For 8 crystals of space group P-43m that contain tellurium, the lattice parameter a, band gap and density were calculated with PBEsol, using VASP 6.6.1, and the results are collected in the following table.

\begin{tabular}{lrrr}
\hline
crystal & a (Å) & band gap (eV) & density (g/cm³) \\
\hline
K4SnTe4 & 7.14 & 0.805 & 3.6 \\
Na2Cd3Te4 & 6.71 & 0.902 & 4.9 \\
Na2Zn3Te4 & 6.44 & 0.923 & 4.7 \\
CdSn3Te4 & 6.95 & 0.000 & 4.8 \\
ScCoTe & 6.12 & 0.000 & 6.7 \\
Pr3BePTe4 & 6.62 & 0.000 & 5.6 \\
Cs4SnTe4 & 7.61 & 1.244 & 4.4 \\
VCu3Te4 & 5.80 & 0.535 & 6.4 \\
\hline
\end{tabular}

Within this set, the largest lattice parameter a belongs to Cs4SnTe4 (7.61 Å), while the smallest lattice parameter a is found for VCu3Te4 (5.80 Å). In general, the density decreases as the lattice parameter a increases, although the correspondence is not strict. One departure concerns Na2Cd3Te4 and Na2Zn3Te4. With a lattice parameter a of 6.71 Å, Na2Cd3Te4 exceeds Na2Zn3Te4 (6.44 Å), while its density, at 4.9 g/cm³, is higher than that of Na2Zn3Te4, at 4.7 g/cm³. The 3 crystals that contain tin have a mean lattice parameter a of 7.23 Å, compared with 6.34 Å for the remainder.

As a rule, PBEsol gives band gaps that are smaller than measured.